The table lists the density, net spin moment per atom and mean nearest-neighbour distance of 8 crystals that contain manganese, calculated with RPBE in GPAW.

| crystal | structure | density (g/cm³) | net moment per atom (μB) | mean nearest-neighbour distance (Å) |
|---|---|---|---|---|
| Mn2TeO | P3m1 | 5.16 | 2.200 | 2.2163 |
| MnHg | CsCl type | 11.23 | 0.000 | 2.9058 |
| MnAu | CsCl type | 12.26 | 0.000 | 2.8088 |
| MnZn | CsCl type | 6.93 | 0.000 | 2.6553 |
| MnHgS2 | P-4m2 | 5.23 | 1.249 | 2.5065 |
| LaMn2Si2 | I4/mmm | 5.75 | 0.759 | 2.5644 |
| MnNiGe | P6_3/mmc | 7.87 | 1.042 | 2.4765 |
| MnAl | CsCl type | 4.88 | 0.000 | 2.6258 |

Of the crystals in the table, MnHg has the largest mean nearest-neighbour distance, 2.9058 Å, and Mn2TeO the smallest mean nearest-neighbour distance, 2.2163 Å. In most cases, where the net spin moment per atom is larger, the mean nearest-neighbour distance is smaller. MnHgS2 and MnNiGe depart from this pattern. The net spin moment per atom is larger for MnHgS2 (1.249 μB) than for MnNiGe (1.042 μB), yet the mean nearest-neighbour distance of MnHgS2, at 2.5065 Å, is larger than the 2.4765 Å found for MnNiGe.